The band gaps of crystals with the half-Heusler structure

For 8 crystals with the half-Heusler structure, the band gaps were calculated with B3LYP using VASP 6.6.1, and the results are collected in the following table. The atomic positions and cell shapes were optimized in advance with another method, PBEsol. The column for mean atomic mass comes from the chemical formula alone and not from the calculations.

```
crystal	band gap (eV)	mean atomic mass (u)
NaLiO	5.11	15
LiMgN	4.22	15
LiZnN	2.44	29
TiCoAs	2.27	61
TiCoSb	1.94	76
NbRuSb	1.38	105
YNiSb	0.95	90
LiCdN	0.58	44
```

The band gap ranges from 0.58 eV for LiCdN to 5.11 eV for NaLiO. In general, the mean atomic mass is lower where the band gap is larger, with some exceptions. The comparison of TiCoSb with LiCdN runs against this pattern. Although TiCoSb has a larger band gap (1.94 eV versus 0.58 eV), its mean atomic mass of 76 u is higher than that of LiCdN (44 u). The mean band gap is 1.42 eV among the 3 crystals that contain antimony and 2.92 eV among those that do not.